## Computed band gap and formation energy of crystals that contain bromine

The table lists band gap and formation energy for 6 crystals that contain bromine, calculated at the AM05 level with SIESTA 5.4.2. Mean atomic masses are taken from the formulas rather than computed.

| crystal | structure | band gap (eV) | mean atomic mass (u) | formation energy (eV/atom) |
|---|---|---|---|---|
| KBrO3 | P2_1/m | 4.02 | 33.40 | -0.6305 |
| Ca2SbBr | P-6m2 | 1.51 | 70.45 | -1.3185 |
| Ca4IBr7 | Cm | 3.97 | 70.55 | -2.1081 |
| CaSbBr | Fdd2 | 0.00 | 80.58 | -0.9027 |
| Cs3LiBr4 | Pm-3m | 3.71 | 90.66 | -1.8437 |
| AuSbAsBr | R3m | 0.00 | 118.39 | 0.0501 |

The band gap barely separates KBrO3 (4.02 eV) from Ca4IBr7 (3.97 eV), whereas the mean atomic mass does: 33.40 u against 70.55 u. Band gap and mean atomic mass tend to move in opposite directions across the table. Compared with Ca2SbBr, Ca4IBr7 has a larger band gap, 3.97 eV against 1.51 eV, but a higher mean atomic mass, 70.55 u against 70.45 u. The 3 crystals that contain antimony have a mean band gap of 0.50 eV, against 3.90 eV for the rest.

With AM05, calculated band gaps usually come out smaller than measured.